Mean nearest-neighbour distance, density of states near the Fermi level, density and Fermi velocity for a set of crystals that contain titanium

For 8 crystals that contain titanium, the mean nearest-neighbour distance, density of states near the Fermi level, density and Fermi velocity were calculated with LDA, using SIESTA, and the results are collected in the following table.

| crystal | mean nearest-neighbour distance (Å) | DOS within 0.2 eV of the Fermi level (states/eV per atom) | density (g/cm³) | mean Fermi velocity (×10⁵ m/s) |
|---|---|---|---|---|
| HfTi2N (Cmmm) | 2.0829 | 0.42 | 8.52 | 3.827 |
| TiMoC2 (R-3m) | 2.1369 | 0.33 | 7.08 | 5.378 |
| HfTiCN (R3m) | 2.1710 | 0.29 | 9.95 | 6.770 |
| TiPbSeC (P3m1) | 2.2119 | 0.41 | 7.30 | 6.045 |
| TiNiSi2 (P4/mmm) | 2.5476 | 0.47 | 5.58 | 4.245 |
| TiAs (NiAs type) | 2.5679 | 0.80 | 6.03 | 2.983 |
| TiSi (CsCl type) | 2.6544 | 1.53 | 4.38 | 2.609 |
| TiAu (P4/nmm) | 2.6782 | 0.50 | 12.75 | 4.423 |

The Fermi velocity and the density of states near the Fermi level move in opposite directions in most cases, though not in every pair of crystals. TiAu departs from this trend. Its Fermi velocity is higher than that of HfTi2N (4.423 ×10⁵ m/s against 3.827 ×10⁵ m/s), yet its density of states near the Fermi level is higher (0.50 states/eV per atom against 0.42 states/eV per atom).